Calculated elastic constant C44 and longitudinal speed of sound of crystals that contain lead

This table lists 11 crystals that contain lead with their elastic constant C44 and longitudinal speed of sound. All values were calculated with MACE-MPA-0 in MACE.

```
crystal             C44 (GPa)  longitudinal speed of sound (km/s)
PbSbPO6 (P312)           38.2                                5.28
ZrNbPb2O6 (Fm-3m)        29.2                                5.19
TiTaPb2O6 (Fm-3m)        65.4                                5.13
Nb6GaPb (Pm-3)           58.2                                4.75
La2SnPbO6 (R-3)          33.3                                4.39
PbBiSbO6 (P312)          33.4                                4.21
SrPbO2 (P-3m1)           20.6                                3.80
ZnPbCl6 (R-3)            13.8                                3.01
CaPb3 (Cu3Au type)       18.3                                2.48
NaPb (P4/mmm)            14.2                                2.47
AlAgPbTe4 (I-4)           9.1                                2.27
```

Across the table, a higher elastic constant C44 is mostly found in crystals whose longitudinal speed of sound is higher. Not every pair follows this. PbSbPO6 has a higher longitudinal speed of sound than TiTaPb2O6, 5.28 km/s against 5.13 km/s, yet its elastic constant C44 is lower: 38.2 GPa against 65.4 GPa. For the crystals that contain oxygen, 6 in number, the mean longitudinal speed of sound is 4.67 km/s. The rest come to 3.00 km/s.